### Calculated densities of states near the Fermi level of crystals that contain antimony

r2SCAN+rVV10 calculations in VASP 6.6.1 give the densities of states near the Fermi level of the 13 crystals that contain antimony listed here. The structures were relaxed beforehand with PBE+D3(BJ). The formula alone fixes the mean atomic mass, so it is not a result of the calculations.

```
crystal     structure  mean atomic mass (u)  DOS within 0.2 eV of the Fermi level (states/eV per atom)
GaB3SbN3         Pmm2                    33                                                       0.12
VSbS4           P-6m2                    50                                                       0.31
CuSbSe2          P4mm                    86                                                       0.22
SnSbF           P-6m2                    86                                                       0.44
NbSbP2I2        P-6m2                    88                                                       0.60
GaSbTeSe2        C2/m                    95                                                       0.29
BiSbI4Cl4        Pmmm                    98                                                       0.56
TaMoSb2Cl2      P-6m2                    99                                                       0.57
GaSbI           P-3m1                   106                                                       0.35
Sb4As3I3         C2/m                   109                                                       0.40
TaSbAs2I2       P-6m2                   118                                                       0.73
Sb2Te          P4/nmm                   124                                                       0.45
TaBi2SbI2       P-6m2                   162                                                       0.63
```

As a rule, where the mean atomic mass is higher, the density of states near the Fermi level is higher too. Compare Sb4As3I3 with NbSbP2I2: mean atomic mass 109 u against 88 u, density of states near the Fermi level 0.40 states/eV per atom against 0.60 states/eV per atom. The mean atomic mass of Sb4As3I3 is higher, and still its density of states near the Fermi level is lower.

The calculations do not settle whether these crystals can be made, and some of them have never existed outside paper.